This update covers 7 single layers, with the band gap, mean nearest-neighbour distance and maximum atomic spin moment of each calculated with PBE in VASP 6.6.1.

```
crystal     band gap (eV)  mean nearest-neighbour distance (Å)  max. spin moment of an atom (μB)
MnPtSe3S             0.39                               2.4390                             3.023
FeSbSe4              0.00                               2.5016                             1.758
Mn2BiPS6             0.00                               2.2859                             3.692
V2WS6                0.00                               2.3642                             0.257
CrBi2Te2S2           0.00                               2.8044                             3.578
CoI2                 0.00                               2.7759                             2.272
TiVS4                0.00                               2.3834                             0.851
```

Knowing the mean nearest-neighbour distance of a crystal in this table tells us little about its maximum atomic spin moment. Of the crystals in the table, CrBi2Te2S2 has the largest mean nearest-neighbour distance, at 2.8044 Å, and Mn2BiPS6 the smallest, at 2.2859 Å.